# Table of distance to the site's neighbours, substitution energy and change in volume per atom for magnesium-doped crystals

The table below lists the distance to the site's neighbours, substitution energy and change in volume per atom of 9 magnesium-doped crystals, calculated with SevenNet-0 in SevenNet.

```
crystal     crystal structure                                                              defect  mean distance to neighbours (Å)  substitution energy (eV)  change in volume (%)
AlGa2N3                 I-4m2                                          Mg-doped, cell of 30 atoms                            2.049                       2.2                  1.47
InN               zinc blende                                          Mg-doped, cell of 32 atoms                            2.116                      −0.6                 −0.30
ScInN2                   R-3m  Mg-doped, −2% biaxial strain in the (0001) plane, cell of 28 atoms                            2.289                      −2.7                 −0.31
YSc2N3                   Pmmm                                          Mg-doped, cell of 24 atoms                            2.310                       2.0                 −2.54
LiC                      Immm   Mg-doped, −1% biaxial strain in the (001) plane, cell of 64 atoms                            2.349                      −0.5                  0.27
ZnS               zinc blende                                          Mg-doped, cell of 32 atoms                            2.431                      −1.1                  0.84
Li2BrCl                P4/mmm                                          Mg-doped, cell of 32 atoms                            2.592                       0.2                  1.27
MnAl2FeRh4             P4/mmm                                          Mg-doped, cell of 32 atoms                            2.663                      −1.2                  0.42
NaCrSe2                  R-3m                                          Mg-doped, cell of 28 atoms                            2.837                       0.2                 −1.81
```

The substitution energy is highest for Mg-doped AlGa2N3 and lowest for Mg-doped ScInN2, with values of 2.2 eV and −2.7 eV. For the crystals listed, the distance to the site's neighbours and the substitution energy appear to be unrelated in any clear way. Mg-doped ScInN2 and Mg-doped YSc2N3 have nearly the same distance to the site's neighbours, 2.289 Å and 2.310 Å, but clearly different substitution energies, −2.7 eV and 2.0 eV.

All defects here are neutral. Their energies refer to atoms exchanged with the pure elements.